### Computed volume per atom, minimum direct gap and density for crystals that contain oxygen

Below are volume per atom, minimum direct gap and density of 10 crystals that contain oxygen. The values come from OFR2 calculations run in VASP.

| crystal | structure | volume per atom (Å³) | minimum direct gap (eV) | density (g/cm³) |
|---|---|---|---|---|
| Al2O3 | R-3c | 8.541 | 6.27 | 4.0 |
| Y2TaNbO8 | P2 | 12.086 | 3.86 | 6.6 |
| Li2O | rutile | 9.376 | 3.64 | 1.8 |
| TaNbIn2O8 | P2 | 12.084 | 3.62 | 7.2 |
| AlAgO2 | P6_3/mmc | 10.961 | 2.69 | 6.3 |
| Rb2KNb3O9 | P3m1 | 13.288 | 2.65 | 5.3 |
| NaNbO3 | P4mm | 12.363 | 2.64 | 4.4 |
| MgZn2O3 | P3m1 | 11.797 | 1.18 | 4.8 |
| ZrSO | P4/nmm | 13.557 | 0.92 | 5.7 |
| Rb2O | rutile | 29.722 | 0.32 | 3.5 |

In most pairs of crystals, the one with the larger volume per atom has the smaller minimum direct gap. Y2TaNbO8 and AlAgO2 go against this tendency. Y2TaNbO8 has the larger volume per atom (12.086 Å³ against 10.961 Å³), yet its minimum direct gap is larger: 3.86 eV against 2.69 eV. Minimum direct gap is largest for Al2O3, at 6.27 eV, and smallest for Rb2O, at 0.32 eV.